### Table of bulk modulus, formation energy and shear modulus for crystals that contain nickel

This table holds calculated bulk modulus, formation energy and shear modulus for 8 crystals that contain nickel. I ran the calculations in VASP 6.6.1 at the AM05 level.

| crystal | structure | bulk modulus (GPa) | formation energy (eV/atom) | shear modulus (GPa) |
|---|---|---|---|---|
| MnNi3 | Cu3Au type | 201.3 | -0.085 | 107.71 |
| Al2NiRu | P4/mmm | 193.0 | -0.684 | 111.20 |
| AlNi | CsCl type | 172.9 | -0.683 | 82.08 |
| NiSi2 | fluorite | 162.5 | -0.476 | 54.34 |
| NiSi2 | I4/mmm | 155.1 | -0.122 | 20.70 |
| Zn2NiCu | Pmmm | 150.8 | -0.183 | 49.96 |
| ThNi2 | cubic Laves | 144.5 | -0.372 | 48.55 |
| ThNiSn | half-Heusler | 108.4 | -0.697 | 52.77 |

In this table the highest shear modulus belongs to Al2NiRu, with 111.20 GPa, and the lowest shear modulus to NiSi2 (I4/mmm), with 20.70 GPa. As a rule, the bulk modulus and the shear modulus rise together in this table, though not in every case. The tendency does not hold for NiSi2 (I4/mmm) and ThNiSn. The bulk modulus of NiSi2 (I4/mmm) is higher (155.1 GPa against 108.4 GPa), but its shear modulus (20.70 GPa) is lower than that of ThNiSn (52.77 GPa).